For 8 crystals of two elements, the band gaps were calculated with HSE06@PBE in GPAW. The values are given below. The calculations used structures previously relaxed with PBEsol. The mean atomic mass requires no calculation beyond the formula.

```
crystal     structure  band gap (eV)  mean atomic mass (u)
SiO2             Fddd            7.5                    20
Al2O3            Ia-3            7.2                    20
BaCl2           P-62m            5.8                    69
Ta2O5            Pmmn            4.0                    63
CaTe      zinc blende            3.9                    84
PbBr2        fluorite            3.5                   122
B6O              R-3m            2.8                    12
Sr2Si    antifluorite            0.8                    68
```

The band gap ranges from 0.8 eV for Sr2Si to 7.5 eV for SiO2. Sorting by the band gap gives no clear ordering of the mean atomic mass.